All values in the table were calculated with PBE in VASP and give the minimum optical phonon frequency and formation energy of 8 crystals of space group I4mm.

```
crystal      min. optical phonon at Γ (cm⁻¹)  formation energy (eV/atom)
TiWO5                                -175.72                       -2.42
Ba2Mn2BiSb3                           -50.05                       -0.48
Ta2W2Mo                                94.13                       -0.13
Nb3ZnNi                                98.82                       -0.08
SrAuSi3                                99.96                       -0.37
LaAl3Cu                               104.99                       -0.49
NaYZnN2                               116.34                       -0.56
LaCo2SiGe                             137.48                       -0.66
```

Across the table, the minimum optical phonon frequency gives no clear indication of the formation energy. The minimum optical phonon frequency ranges from -175.72 cm⁻¹ for TiWO5 to 137.48 cm⁻¹ for LaCo2SiGe.

A negative entry corresponds to an imaginary phonon frequency, and hence to a structure that is not stable in this form. These calculations do not show whether all of these crystals can be made, and some exist only on paper.